For 13 crystals that contain nickel, the Fermi velocity and density of states near the Fermi level were calculated with LDA using GPAW, and the results are given below. Structures used here come from an earlier relaxation with PBE. The column of mean atomic mass is derived from the formula alone and involves no calculation.

| crystal | mean atomic mass (u) | mean Fermi velocity (×10⁵ m/s) | DOS within 0.2 eV of the Fermi level (states/eV per atom) |
|---|---|---|---|
| InNiCuPd (F-43m) | 86 | 6.00 | 0.538 |
| Fe2NiPt (P2/m) | 91 | 3.05 | 0.917 |
| NiPd (P-3m1) | 83 | 1.93 | 2.063 |
| Al2NiRh (P4/mmm) | 54 | 4.76 | 0.427 |
| ZrNi (Cmcm) | 75 | 3.06 | 0.714 |
| Ga2NiAg (Amm2) | 77 | 6.93 | 0.423 |
| Fe2NiPt (Pmmm) | 91 | 3.81 | 0.697 |
| Ni2CuSn (F-43m) | 75 | 6.00 | 0.575 |
| FeNi3 (C2/m) | 58 | 2.45 | 1.255 |
| CoNiSn2 (P4/mmm) | 89 | 3.58 | 0.757 |
| Al2NiRu (P4/mmm) | 53 | 5.32 | 0.350 |
| NiAgSb2 (P-3m1) | 103 | 7.08 | 0.379 |
| CoNi2Pd (I4/mmm) | 71 | 2.50 | 1.352 |

The Fermi velocity and the density of states near the Fermi level tend to move in opposite directions: a higher Fermi velocity usually goes with a lower density of states near the Fermi level. Ga2NiAg departs from this pattern relative to Al2NiRu. Its Fermi velocity is higher, 6.93 ×10⁵ m/s against 5.32 ×10⁵ m/s, while its density of states near the Fermi level is higher, 0.423 states/eV per atom against 0.350 states/eV per atom. Ni2CuSn compared with Al2NiRh gives a second exception. Its Fermi velocity is higher (6.00 ×10⁵ m/s against 4.76 ×10⁵ m/s), and its density of states near the Fermi level is nevertheless higher (0.575 states/eV per atom against 0.427 states/eV per atom). The mean density of states near the Fermi level is 1.318 states/eV per atom for the 3 crystals that contain palladium and 0.649 states/eV per atom for the others.